This table summarises the ionisation energy, band gap and electron affinity of 6 single layers. Each value comes from an r2SCAN calculation run in VASP. All structures were first relaxed with PBE and then used unchanged in the calculations.

| crystal | ionisation energy (eV) | band gap (eV) | electron affinity (eV) |
|---|---|---|---|
| BrO3 | 8.53 | 1.285 | 7.240 |
| Y2Ge2S5 | 6.93 | 1.265 | 5.665 |
| Ga3Se2S | 6.22 | 2.407 | 3.810 |
| As2SeS2 | 5.96 | 2.275 | 3.684 |
| Si2AsP | 5.90 | 2.077 | 3.819 |
| PbO | 4.74 | 2.946 | 1.794 |

At 8.53 eV, the ionisation energy of BrO3 is the highest in the set. At the other end, PbO has an ionisation energy of 4.74 eV. The ionisation energy and the electron affinity broadly move together: crystals with a higher ionisation energy mostly show a larger electron affinity. For Ga3Se2S and Si2AsP the pattern is reversed: Ga3Se2S has the higher ionisation energy (6.22 eV vs 5.90 eV) but the smaller electron affinity (3.810 eV vs 3.819 eV).